Calculated mean nearest-neighbour distance and density of crystals that contain hafnium

Using PET-OMat-S as implemented in UPET, the mean nearest-neighbour distance and density were calculated for 9 crystals that contain hafnium. The results are shown below. Keep in mind that the mean atomic mass needs no calculation of this kind, since the formula alone fixes it.

```
crystal         structure  mean atomic mass (u)  mean nearest-neighbour distance (Å)  density (g/cm³)
Hf5NbN6              C2/m                    89                                2.234             12.8
HfAg3          Cu3Au type                   126                                2.997             11.0
Hf2MoC3            P6_3mc                    81                                2.073              9.2
Hf2Ti2VN5          I4/mmm                    57                                2.088              9.1
Ba2SrHf4PbO12      I4/mmm                    74                                2.252              8.4
SrHfO3               P4mm                    63                                2.230              7.4
HfTiO4           P2_12_12                    48                                1.967              7.0
Sr3Zr2HfO9         P4/mmm                    51                                2.249              5.9
HfSi2N4            P2_1/m                    42                                1.787              5.5
```

Crystals with a higher density mostly have a higher mean atomic mass as well. Not every pair follows this. Although Hf5NbN6 has a higher density than HfAg3 (12.8 g/cm³ against 11.0 g/cm³), its mean atomic mass is lower (89 u against 126 u). Although the atoms of HfAg3 are heavier, it is the less dense of the two. The reason is that they take up more room: 19.03 Å³ per atom against 11.58 Å³ for Hf5NbN6. Splitting the table helps: the 4 crystals that contain oxygen average 7.2 g/cm³ in density, while the others average 9.5 g/cm³.